Values of transverse speed of sound and density were computed with SevenNet-0 in SevenNet 0.13.0 for 10 crystals that contain cobalt. They are listed below.

| crystal | structure | transverse speed of sound (km/s) | density (g/cm³) |
|---|---|---|---|
| Co9Cu5 | Amm2 | 2.326 | 9.004 |
| InFeCo2 | Heusler | 2.187 | 9.018 |
| Ti4V4Mn4FeCo3 | I4mm | 2.420 | 7.088 |
| MnCoB | Cm | 3.344 | 7.730 |
| CoCuMo2 | P4/mmm | 2.019 | 9.939 |
| Nb6CoRh | Pm-3 | 2.319 | 8.803 |
| TiTaNb2Co8 | P3m1 | 2.233 | 9.687 |
| TaCo2Ni | R-3m | 2.077 | 12.245 |
| CdCoSn2O6 | R3 | 2.433 | 6.642 |
| FeCoPd4 | Cm | 1.831 | 10.567 |

Crystals with a higher density mostly have a lower transverse speed of sound. This does not hold for Co9Cu5 and Nb6CoRh: Co9Cu5 has the higher density of the two, 9.004 g/cm³ compared with 8.803 g/cm³, while its transverse speed of sound of 2.326 km/s is higher than the 2.319 km/s of Nb6CoRh. Of all crystals in the table, TaCo2Ni has the highest density, at 12.245 g/cm³. CdCoSn2O6 has the lowest, at 6.642 g/cm³.